# Values of Fermi velocity and density of states near the Fermi level in crystals that contain platinum

For 14 crystals that contain platinum, the Fermi velocity and density of states near the Fermi level were calculated with LDA in Quantum ESPRESSO and are given below. All calculations start from structures previously relaxed with r2SCAN. No calculation is involved in the mean atomic mass. It is fixed by the formula.

| crystal | structure | mean Fermi velocity (×10⁵ m/s) | DOS within 0.2 eV of the Fermi level (states/eV per atom) | mean atomic mass (u) |
|---|---|---|---|---|
| Pt2SeS | P4/mmm | 10.558 | 0.51 | 125.30 |
| ZnPtTeSe | P4/mmm | 9.436 | 0.36 | 116.76 |
| CuPt | R-3m | 7.351 | 0.43 | 129.31 |
| Pt2SeO | P4/mmm | 7.155 | 0.63 | 121.28 |
| PtTe | NiAs type | 6.571 | 0.56 | 161.34 |
| NiPtSi2 | P4mm | 5.589 | 0.27 | 77.49 |
| PtIr | Cmmm | 5.555 | 1.23 | 193.65 |
| PtO2 | fluorite | 4.875 | 0.54 | 75.69 |
| PtIr | R-3m | 4.817 | 1.35 | 193.65 |
| HgPt3 | Cu3Au type | 3.783 | 1.02 | 196.46 |
| PtRu | WC type | 3.592 | 1.38 | 148.07 |
| TiAlPt2 | P4/mmm | 3.511 | 0.75 | 116.25 |
| VPt | Pmma | 3.120 | 0.99 | 123.01 |
| Ni3Pt | Cu3Au type | 2.502 | 1.70 | 92.79 |

Of all entries, the density of states near the Fermi level is highest for Ni3Pt, at 1.70 states/eV per atom, and lowest for NiPtSi2, at 0.27 states/eV per atom. Across the table, the Fermi velocity largely falls as the density of states near the Fermi level rises. Compare Pt2SeS and NiPtSi2: density of states near the Fermi level 0.51 states/eV per atom and 0.27 states/eV per atom, Fermi velocity 10.558 ×10⁵ m/s and 5.589 ×10⁵ m/s. Despite the higher density of states near the Fermi level, Pt2SeS has the higher Fermi velocity. The 3 crystals that contain selenium have a mean density of states near the Fermi level of 0.50 states/eV per atom. For the others, the mean is 0.93 states/eV per atom.